# Calculated effective electron mass and minimum direct gap of crystals that contain potassium

Table 1 gives calculated values of effective electron mass and minimum direct gap for 8 crystals that contain potassium. The calculations used optB88-vdW and were run in SIESTA 5.4.2. Mean atomic masses are fixed by the composition. They do not depend on the calculations.

| crystal | structure | electron mass (mₑ) | mean atomic mass (u) | minimum direct gap (eV) |
|---|---|---|---|---|
| KCdCl3 | cubic perovskite | 0.23 | 52 | 2.28 |
| KI | rock salt | 0.32 | 83 | 4.13 |
| KBr | rock salt | 0.38 | 60 | 4.57 |
| KCaCl3 | cubic perovskite | 0.45 | 37 | 5.09 |
| KCl | rock salt | 0.45 | 37 | 5.28 |
| KF | rock salt | 0.55 | 29 | 6.26 |
| K2SnF6 | P-3 | 0.78 | 35 | 4.70 |
| KInP2S7 | C2 | 1.18 | 40 | 1.83 |

The effective electron mass ranges from 0.23 mₑ for KCdCl3 to 1.18 mₑ for KInP2S7. Crystals with a higher mean atomic mass tend to have a smaller effective electron mass. A counterexample is found in KInP2S7 and KF. With 40 u against 29 u, KInP2S7 has the higher mean atomic mass. With 1.18 mₑ against 0.55 mₑ, its effective electron mass is still larger than that of KF.